## Calculated minimum optical phonon frequency, mean nearest-neighbour distance and density for crystals that contain oxygen

Here are 17 crystals that contain oxygen with their minimum optical phonon frequency, mean nearest-neighbour distance and density. These values come from PET-OMat-S calculations run in UPET 0.3.1.

| crystal | structure | min. optical phonon at Γ (cm⁻¹) | mean nearest-neighbour distance (Å) | density (g/cm³) |
|---|---|---|---|---|
| Li2FeO3 | Cmc2_1 | 106.7 | 1.85 | 2.92 |
| NaCaAsO4 | Pnma | 78.4 | 1.91 | 3.22 |
| MgZnO2 | P-6m2 | 193.9 | 2.03 | 4.35 |
| V3CrO8 | C2/m | 120.3 | 1.93 | 4.48 |
| ZrTi2VO8 | Cmm2 | −100.8 | 1.96 | 4.52 |
| Li2VCo3O8 | R3m | 191.4 | 1.83 | 4.62 |
| ZnO2 | Pa-3 | 118.6 | 1.71 | 5.31 |
| Ca2ZrPbO6 | P4/mmm | −230.5 | 2.25 | 5.37 |
| LaScO3 | cubic perovskite | −159.6 | 2.21 | 5.68 |
| LaYV2O6 | P4/mmm | −253.7 | 2.12 | 5.84 |
| La2VZnO6 | P4/mmm | −97.1 | 2.09 | 6.60 |
| Ba2TaMnO6 | P4/mmm | 69.3 | 2.17 | 7.16 |
| HfGeO3 | cubic perovskite | −225.7 | 2.22 | 7.22 |
| Hf2VAlO8 | I-4 | 122.1 | 1.85 | 7.45 |
| TaNbO4 | I4_1md | 77.4 | 2.02 | 7.67 |
| PbTiO3 | P6_3/mmc | −105.3 | 2.09 | 7.77 |
| Ta2NbSiO8 | P-4m2 | −199.3 | 1.99 | 7.92 |

As a rough rule, crystals with a larger mean nearest-neighbour distance here tend to have a lower minimum optical phonon frequency, though not in every case. For MgZnO2 and Li2FeO3, the mean nearest-neighbour distance is 2.03 Å and 1.85 Å, and the minimum optical phonon frequency is 193.9 cm⁻¹ and 106.7 cm⁻¹. Here the crystal with the larger mean nearest-neighbour distance has the higher minimum optical phonon frequency, against the tendency. A quick word on the table: negative phonon frequencies are really imaginary frequencies, written with a minus sign by convention. Any such mode means that the structure isn't stable in this form. Whether every one of these crystals can be made is a separate question that these calculations do not answer. Some exist only on paper.